The band gaps shown here for 7 crystals of space group P2 come from PBE calculations run in CP2K. All geometries were relaxed with PBE+D3(BJ) first, and the values here were calculated on those. The mean atomic mass column comes straight from the chemical formula, not from the calculations. With PBE, calculated band gaps usually come out smaller than the measured values.

```
crystal	mean atomic mass (u)	band gap (eV)
HfTiF8	37.83	4.536
ZrHfBr4Cl4	73.11	2.932
TaGaCl8	53.43	2.689
TaInCl8	57.94	2.551
HfTiCl8	51.00	2.312
HfTiBr8	86.56	1.687
ZrTiI8	115.43	1.038
```

Crystals with a larger band gap tend to have a lower mean atomic mass. ZrHfBr4Cl4 doesn't follow this tendency: its band gap is larger than that of HfTiCl8 (2.932 eV against 2.312 eV), yet its mean atomic mass is higher (73.11 u against 51.00 u).

At 4.536 eV, the band gap of HfTiF8 is the largest band gap here. The smallest band gap is that of ZrTiI8, at 1.038 eV. The series HfTiF8 4.536 eV, HfTiCl8 2.312 eV, HfTiBr8 1.687 eV swaps one element for the next one down its group, and each time the band gap goes down.